**Point defects in crystals that contain strontium: calculated maximum atomic spin moment and maximum gap near the Fermi level**

The table lists the maximum atomic spin moment and maximum gap near the Fermi level of 6 point defects in crystals that contain strontium. All values were calculated with LDA in VASP 6.6.1. All structures had first been relaxed with PBEsol.

```
crystal    crystal structure                                      defect  max. spin moment of an atom (μB)  max. gap near the Fermi level (eV)
SrCu2S2               I4/mmm            H interstitial, cell of 46 atoms                               0.1                                 0.2
BaSrTi2O6                 Cm  Ti vacancy (site 2 of 2), cell of 29 atoms                               0.6                                 1.7
Sr3CaSe4               Pm-3m                  Ag-doped, cell of 32 atoms                               0.2                                 1.8
SrTiO3                   R3m                Ti vacancy, cell of 34 atoms                               0.4                                 2.3
SrF2                fluorite                  In-doped, cell of 24 atoms                               0.5                                 3.6
SrWO4                 I4_1/a                  Nb-doped, cell of 24 atoms                               0.1                                 4.1
```

At the top of the range in maximum gap near the Fermi level stands Nb-doped SrWO4, with 4.1 eV. At the bottom stands the H interstitial in SrCu2S2, with 0.2 eV. The maximum gap near the Fermi level does not follow the maximum atomic spin moment in any clear way in this table.